## The band gaps of crystals of space group I-4 that contain oxygen

None of the numbers in this table were measured. They are the band gaps of 8 crystals of space group I-4 that contain oxygen, computed with PBE in GPAW 26.7.0. Before these calculations, each structure was relaxed with another method, PBEsol. The mean atomic mass was not computed in the calculations but derived from the formula.

```
crystal	mean atomic mass (u)	band gap (eV)
ZrHfTi2O8	41.12	3.113
MgCd4O5	55.39	0.340
GaPO4	27.45	5.082
BPO4	17.63	7.477
BAsO4	24.95	4.535
HfSi2SnO8	40.11	3.105
ZrGeSn2O8	44.11	2.146
AlPO4	20.33	6.042
```

No crystal here exceeds BPO4 in band gap, which reaches 7.477 eV, and none falls below MgCd4O5, at 0.340 eV. There is a general tendency in the table for a higher mean atomic mass to go along with a smaller band gap. Compare ZrHfTi2O8 and HfSi2SnO8: the mean atomic mass is higher for ZrHfTi2O8 (41.12 u, against 40.11 u), while the band gap is larger (3.113 eV, against 3.105 eV). Along BPO4 7.477 eV, AlPO4 6.042 eV, GaPO4 5.082 eV, which differ only in one element taken from successive rows of the same group, the band gap decreases throughout. The 3 crystals that contain phosphorus have a mean band gap of 6.200 eV, while the rest average 2.648 eV.